Below are the mean nearest-neighbour distance and surface energy of 8 films that contain oxygen. The values are results of rigid-ion Morse calculations carried out with LAMMPS.

```
crystal         crystal structure    film  mean nearest-neighbour distance (Å)  surface energy (J/m²)
MgZnO2(010)                  C2/m   6.0 Å                                2.009                  1.958
MgZrO3(11-20)                 R3c   5.3 Å                                2.017                  1.755
SrCaTi2O6(100)              I-42m   5.5 Å                                1.969                  1.344
MgZn2O3(11-20)               P3m1   8.1 Å                                1.928                  1.280
MgO(10-10)               P6_3/mmc  12.1 Å                                2.011                  1.084
BaSrO2(11-20)               P-6m2   3.6 Å                                2.427                  0.974
Ba3Sc2O6(101)              I4/mmm  12.1 Å                                2.240                  0.876
BaSr4O5(010)                 Immm   7.8 Å                                2.585                  0.568
```

Crystals with a higher surface energy mostly have a smaller mean nearest-neighbour distance. MgZnO2(010) has a higher surface energy than MgZn2O3(11-20) (1.958 J/m² against 1.280 J/m²), but its mean nearest-neighbour distance is larger (2.009 Å against 1.928 Å). For the 3 crystals that contain barium, the mean surface energy is 0.806 J/m². The rest have a mean of 1.484 J/m². The surface energy is highest for MgZnO2(010) (1.958 J/m²) and lowest for BaSr4O5(010) (0.568 J/m²).